### Calculated effective hole mass, volume per atom and minimum direct gap for crystals that contain indium

The table lists the effective hole mass, volume per atom and minimum direct gap of 12 crystals that contain indium, all calculated with PBEsol in VASP.

```
crystal,structure,hole mass (mₑ),volume per atom (Å³),minimum direct gap (eV)
Al2In3As5,I-4m2,0.073,25.97,0.339
AlIn4P5,I-4m2,0.175,24.31,0.958
Al5InAs5P,Cm,0.227,23.25,1.435
Al3InAs2P2,R3m,0.261,22.87,1.648
AlInP2,I-42d,0.262,22.71,1.570
Al2InP2N,Imm2,0.504,18.18,0.844
YSc2InO6,R32,0.703,12.29,2.165
Al6InN7,R-3m,0.716,8.88,3.308
Al2Ga2InN5,Cm,0.925,11.71,1.599
ScInB2O6,R-3,1.504,10.24,4.365
LaIn2SbO6,R32,1.532,13.74,1.377
Ga2InBiO6,P-3m1,2.019,12.46,1.679
```

Crystals with a larger minimum direct gap tend to have a smaller volume per atom. Al5InAs5P and Al2InP2N provide a counterexample. The minimum direct gap of Al5InAs5P is larger (1.435 eV against 0.844 eV), but the volume per atom of Al5InAs5P is larger (23.25 Å³ against 18.18 Å³). Although the minimum direct gap of AlInP2 (1.570 eV) is close to that of Al2Ga2InN5 (1.599 eV), their volumes per atom differ clearly: 22.71 Å³ against 11.71 Å³. The largest minimum direct gap belongs to ScInB2O6 (4.365 eV) and the smallest to Al2In3As5 (0.339 eV).